Crystals that contain tin: density of states near the Fermi level, formation energy and mean nearest-neighbour distance

The density of states near the Fermi level, formation energy and mean nearest-neighbour distance of 9 crystals that contain tin are given below. Each value is a calculated result. The calculations used vdW-DF-cx in SIESTA.

```json
[
  {"crystal": "VGe2Sn (P-4m2)", "DOS within 0.2 eV of the Fermi level (states/eV per atom)": 0.7, "formation energy (eV/atom)": 0.5658, "mean nearest-neighbour distance (Å)": 2.52},
  {"crystal": "Ge2Sn3C (I-4m2)", "DOS within 0.2 eV of the Fermi level (states/eV per atom)": 0.2, "formation energy (eV/atom)": 0.4756, "mean nearest-neighbour distance (Å)": 2.49},
  {"crystal": "Si5Sn (R32)", "DOS within 0.2 eV of the Fermi level (states/eV per atom)": 0.4, "formation energy (eV/atom)": 0.3950, "mean nearest-neighbour distance (Å)": 2.65},
  {"crystal": "In2Ag3Au3Sn (P3m1)", "DOS within 0.2 eV of the Fermi level (states/eV per atom)": 0.3, "formation energy (eV/atom)": 0.0807, "mean nearest-neighbour distance (Å)": 2.74},
  {"crystal": "Ni3Au3Sn2 (Amm2)", "DOS within 0.2 eV of the Fermi level (states/eV per atom)": 0.6, "formation energy (eV/atom)": 0.0699, "mean nearest-neighbour distance (Å)": 2.68},
  {"crystal": "AuSn2Sb (P-3m1)", "DOS within 0.2 eV of the Fermi level (states/eV per atom)": 0.5, "formation energy (eV/atom)": 0.0002, "mean nearest-neighbour distance (Å)": 2.94},
  {"crystal": "CoCuSn8 (C222)", "DOS within 0.2 eV of the Fermi level (states/eV per atom)": 0.5, "formation energy (eV/atom)": -0.0142, "mean nearest-neighbour distance (Å)": 2.71},
  {"crystal": "CoAuSn8 (C222)", "DOS within 0.2 eV of the Fermi level (states/eV per atom)": 0.5, "formation energy (eV/atom)": -0.0728, "mean nearest-neighbour distance (Å)": 2.72},
  {"crystal": "CaLi4CdSn2 (R-3m)", "DOS within 0.2 eV of the Fermi level (states/eV per atom)": 0.3, "formation energy (eV/atom)": -0.4245, "mean nearest-neighbour distance (Å)": 2.85}
]
```

The formation energy mostly falls as the mean nearest-neighbour distance grows. A few crystals may break this pattern. An exception: In2Ag3Au3Sn has a mean nearest-neighbour distance of 2.74 Å, above the 2.71 Å of CoCuSn8. Its formation energy, 0.0807 eV/atom, is higher than the -0.0142 eV/atom of CoCuSn8. The highest formation energy belongs to VGe2Sn, with 0.5658 eV/atom. The lowest belongs to CaLi4CdSn2, with -0.4245 eV/atom.